We calculate the change in volume per atom and distance to the site's neighbours of 14 point defects in crystals that contain lead. We use SevenNet-l3i5 and run the calculations in SevenNet 0.13.0. The table below shows the results.

```
crystal     crystal structure                                                               defect  change in volume (%)  mean distance to neighbours (Å)
ZrTiPb2O6                Pmm2                                            N-doped, cell of 30 atoms                  0.66                           2.0985
CuPb2TeO6                I4/m                                            P-doped, cell of 50 atoms                  4.06                           2.3880
SnPb3Se4                Pm-3m                                                               25% Cl                  0.49                           3.0969
Pb2SeS                   R-3m                                            P-doped, cell of 28 atoms                 -0.91                           2.9491
MnPbO4                   Cmmm  Cr-doped, −1.2% biaxial strain in the (001) plane, cell of 24 atoms                 -0.13                           1.9846
NbCoPb           half-Heusler                                            W-doped, cell of 24 atoms                  0.23                           2.5540
SrGePbO4           P2_12_12_1                                            N-doped, cell of 28 atoms                 -0.12                           1.8525
SiPb                 wurtzite                                           Sb-doped, cell of 36 atoms                 -0.48                           2.6313
Pb3SeS2                I4/mmm                                           Cl-doped, cell of 30 atoms                  1.57                           3.2052
PbTiO3                   Cmm2                    16.7% In, −0.5% biaxial strain in the (110) plane                  1.62                           2.1267
Si3GePb3C5               P3m1                                           Sb-doped, cell of 36 atoms                 -0.97                           2.1180
Ti3Pb                P6_3/mmc                     25% Mg, +1.2% biaxial strain in the (0001) plane                 -0.42                           2.9775
Pb4TeSeS2                P2/m                                           Na-doped, cell of 32 atoms                 -0.54                           3.0859
Ti2CdPb                  Pmmm                                           Al-doped, cell of 32 atoms                 -0.68                           2.9695
```

At the top of the distance to the site's neighbours scale stands Cl-doped Pb3SeS2, with 3.2052 Å. At the bottom stands N-doped SrGePbO4, with 1.8525 Å. Compare the distance to the site's neighbours with the change in volume per atom. No clear trend links them in this set. The distance to the site's neighbours of PbTiO3 with 16.7% In is 2.1267 Å. The distance to the site's neighbours of Sb-doped Si3GePb3C5 is 2.1180 Å, nearly the same. Yet the change in volume per atom is 1.62 % for PbTiO3 with 16.7% In and -0.97 % for Sb-doped Si3GePb3C5.